**Computed values for crystals of two elements: Fermi velocity and density of states near the Fermi level**

Values of Fermi velocity and density of states near the Fermi level for 7 crystals of two elements follow. They were calculated with LDA in GPAW. The crystal structures were relaxed beforehand, with r2SCAN+rVV10. A note on the mass column. No calculation is needed for it. It comes from the chemical formula alone.

```
crystal           mean Fermi velocity (×10⁵ m/s)  mean atomic mass (u)  DOS within 0.2 eV of the Fermi level (states/eV per atom)
CuO (P4/nmm)                                 5.0                    40                                                        0.5
MoS2 (R-3m)                                  3.3                    53                                                        0.5
Se2C (CdI2 type)                             5.9                    57                                                        0.6
NiSe (P4/nmm)                                2.9                    69                                                        1.3
CuSe (P4/nmm)                                4.5                    71                                                        0.7
AuO2 (Fmmm)                                  2.4                    76                                                        0.8
AuO2 (R-3m)                                  2.3                    76                                                        0.8
```

A rough rule holds in this set. A higher density of states near the Fermi level tends to come with a higher mean atomic mass. Treat it as a tendency only. Here is a case that breaks the rule. NiSe has a density of states near the Fermi level of 1.3 states/eV per atom, AuO2 (Fmmm) one of 0.8 states/eV per atom. So the density of states near the Fermi level is higher for NiSe. Its mean atomic mass is 69 u, though, and that is lower than 76 u for AuO2 (Fmmm).